Here are calculated values for 10 sheets that contain zirconium, covering work function and mean nearest-neighbour distance, obtained with PBE using GPAW 26.7.0.

| crystal | work function (eV) | mean nearest-neighbour distance (Å) |
|---|---|---|
| ZrHfTa2Se8 | 4.9 | 2.6316 |
| Zr2Te3Se | 4.9 | 2.7996 |
| ZrTiAs2Br2 | 5.0 | 2.5970 |
| ZrWTe4 | 5.0 | 2.7902 |
| Zr2Ti2Te3Se5 | 5.0 | 2.6322 |
| ZrHfTiSe6 | 5.3 | 2.6277 |
| ZrTaMoS6 | 5.5 | 2.4822 |
| ZrWSe4 | 5.5 | 2.5922 |
| ZrMoSe4 | 5.6 | 2.5939 |
| ZrWS4 | 6.1 | 2.4592 |

- The work function and the mean nearest-neighbour distance broadly run against each other here: where the first is larger, the second is usually smaller.
- This does not hold for ZrWTe4 and ZrHfTa2Se8: the work function of ZrWTe4 is larger (5.0 eV compared with 4.9 eV), but its mean nearest-neighbour distance is larger, 2.7902 Å against 2.6316 Å.
- The 3 crystals that contain tellurium have a mean work function of 5.0 eV, against 5.4 eV for the rest.